The table lists the volume per atom and formation energy of 15 crystals of space group Cm. All values were calculated with PET-MAD-S 1.6+D3(BJ) in UPET.

<table>
<tr><th>crystal</th><th>volume per atom (Å³)</th><th>formation energy (eV/atom)</th></tr>
<tr><td>Sc3Al2InN6</td><td>10.49</td><td>-1.56</td></tr>
<tr><td>Hf2TiSnS8</td><td>21.77</td><td>-1.48</td></tr>
<tr><td>AlB7N8</td><td>9.49</td><td>-1.26</td></tr>
<tr><td>Ga3AlN4</td><td>11.03</td><td>-0.97</td></tr>
<tr><td>W2SeS3</td><td>18.50</td><td>-0.92</td></tr>
<tr><td>W2Mo2Se3S5</td><td>18.84</td><td>-0.91</td></tr>
<tr><td>Ga5InS6</td><td>22.14</td><td>-0.82</td></tr>
<tr><td>Ga3Se2S</td><td>23.38</td><td>-0.73</td></tr>
<tr><td>AlIn7Se8</td><td>28.77</td><td>-0.68</td></tr>
<tr><td>Ga2In4Se5S</td><td>27.03</td><td>-0.68</td></tr>
<tr><td>Ga3TeSe2</td><td>26.44</td><td>-0.59</td></tr>
<tr><td>SnSeS</td><td>24.55</td><td>-0.51</td></tr>
<tr><td>AlIn7Te8</td><td>34.86</td><td>-0.46</td></tr>
<tr><td>Ga2InP3</td><td>21.70</td><td>-0.43</td></tr>
<tr><td>Ga3In3Sb2As4</td><td>27.13</td><td>-0.31</td></tr>
</table>

Of all the crystals, AlIn7Te8 has the largest volume per atom (34.86 Å³). AlB7N8 has the smallest volume per atom (9.49 Å³). Crystals with a higher formation energy mostly have a larger volume per atom as well. This is a trend, not a strict rule. Compare Ga2InP3 with AlIn7Se8. The formation energy is higher for Ga2InP3 (-0.43 eV/atom) than for AlIn7Se8 (-0.68 eV/atom). But the volume per atom of Ga2InP3 (21.70 Å³) is smaller than that of AlIn7Se8 (28.77 Å³). The 3 crystals that contain nitrogen have a mean volume per atom of 10.34 Å³. For the rest, the mean is 24.59 Å³.